This table holds band gap and effective hole mass for 14 crystals of three elements. The values come from rSCAN calculations run in GPAW. These calculations start from structures that had already been relaxed with r2SCAN. Mean atomic masses are listed for reference. They follow from the formula alone.

| crystal | structure | band gap (eV) | mean atomic mass (u) | hole mass (mₑ) |
|---|---|---|---|---|
| TiSi2O6 | C2 | 4.753 | 22.2 | 2.789 |
| HfPbO3 | P4mm | 2.651 | 86.7 | 0.583 |
| Ag3AsO3 | R3c | 2.087 | 63.8 | 1.095 |
| Hf3Ge3N8 | P-6 | 2.039 | 61.8 | 1.367 |
| Ga5As2P3 | C2 | 1.768 | 59.1 | 0.191 |
| LaNbO4 | P-4m2 | 1.729 | 49.3 | 6.260 |
| Al5As3P2 | Imm2 | 1.668 | 42.2 | 0.406 |
| KGeI3 | R3m | 1.271 | 98.5 | 0.225 |
| KSnP | P6_3mc | 1.165 | 62.9 | 0.446 |
| CsGeI3 | R3m | 1.129 | 117.2 | 0.173 |
| KSnAs | P6_3mc | 0.631 | 77.6 | 0.354 |
| KSnSb | P6_3mc | 0.498 | 93.2 | 0.285 |
| Ga4SbAs3 | Pmm2 | 0.486 | 78.2 | 0.089 |
| Si2Ge3Sn | Cm | 0.402 | 65.5 | 0.108 |

The effective hole mass ranges from 0.089 mₑ for Ga4SbAs3 up to 6.260 mₑ for LaNbO4. The band gap and the effective hole mass tend to rise together: a larger band gap usually comes with a larger effective hole mass. An exception appears with HfPbO3 (band gap 2.651 eV, effective hole mass 0.583 mₑ) and LaNbO4 (band gap 1.729 eV, effective hole mass 6.260 mₑ): the crystal with the larger band gap, HfPbO3, has the smaller effective hole mass. For the 4 crystals that contain oxygen, the mean effective hole mass is 2.682 mₑ. For all other crystals it is 0.364 mₑ. The effective hole mass drops steadily along KSnP 0.446 mₑ, KSnAs 0.354 mₑ, KSnSb 0.285 mₑ, where a single element is replaced by the next one down its group.